**Computed mean nearest-neighbour distance and density of selected crystals that contain aluminium**

The table lists the mean nearest-neighbour distance and density of 16 crystals that contain aluminium. All values were calculated with LDA in CP2K.

```
crystal	mean nearest-neighbour distance (Å)	density (g/cm³)
AlPS4 (P222)	2.084	2.23
LaAl6 (Pm-3m)	2.637	2.38
Al6AsP5 (C222)	2.358	2.66
Al2B3PN4 (Cm)	1.531	2.69
Al2SeS (P3m1)	2.363	3.06
Al3SbP2 (P3m1)	2.394	3.24
ScAlN2 (Cmmm)	1.921	3.34
AlSe (P6_3mc)	2.433	3.66
AlGa2B3N6 (P3m1)	1.750	4.03
Al3InN4 (P3m1)	1.897	4.59
Al3Ga2As2N3 (Cm)	2.091	4.82
AlGaO3 (C2/m)	1.792	4.88
Al3In2BN6 (P3m1)	1.826	5.07
InAlSb2 (I-42d)	2.681	5.18
AlGa5Sb5As (Pmm2)	2.584	5.45
ScAlInN3 (Imm2)	2.107	6.01
```

In this table, the density does not follow the mean nearest-neighbour distance in any clear way. ScAlInN3 has the highest density of the table, 6.01 g/cm³. AlPS4 has the lowest, 2.23 g/cm³. AlPS4 and Al3Ga2As2N3 have nearly the same mean nearest-neighbour distance, 2.084 Å and 2.091 Å. Their densities differ clearly, 2.23 g/cm³ against 4.82 g/cm³.